## The minimum direct gaps of crystals of space group I4/mmm that contain sulfur, as calculated

The following table holds calculated values of the minimum direct gaps for 10 crystals of space group I4/mmm that contain sulfur. The calculations were done with HSE06 in VASP. Structural relaxation had been carried out beforehand with PBEsol. The mean atomic mass is listed for reference. It follows from the formula and is not a result of the calculations.

\begin{tabular}{lrr}
\hline
crystal & mean atomic mass (u) & minimum direct gap (eV) \\
\hline
Li6SeS2 & 20.53 & 4.378 \\
Na6SeS2 & 31.23 & 3.292 \\
K6SeS2 & 41.96 & 3.253 \\
Ba3Y2S6 & 71.11 & 2.498 \\
Bi2SO2 & 96.40 & 2.325 \\
BaCu2S2 & 65.71 & 1.345 \\
Pb5Te4S & 157.85 & 0.707 \\
Pb5Se4S & 138.39 & 0.670 \\
SnPb4S5 & 110.78 & 0.373 \\
Sn4PbS5 & 84.23 & 0.171 \\
\hline
\end{tabular}

The minimum direct gap and the mean atomic mass broadly run in opposite directions: the crystals with a larger minimum direct gap mostly have a lower mean atomic mass. This does not hold for Pb5Te4S and Sn4PbS5. The minimum direct gap of Pb5Te4S is larger (0.707 eV against 0.171 eV), but its mean atomic mass is higher, at 157.85 u against 84.23 u.

The mean minimum direct gap is 0.480 eV among the 4 crystals that contain lead and 2.849 eV among the others. When one element is exchanged for heavier members of the same group, as in Li6SeS2 4.378 eV, Na6SeS2 3.292 eV, K6SeS2 3.253 eV, the minimum direct gap falls at each step.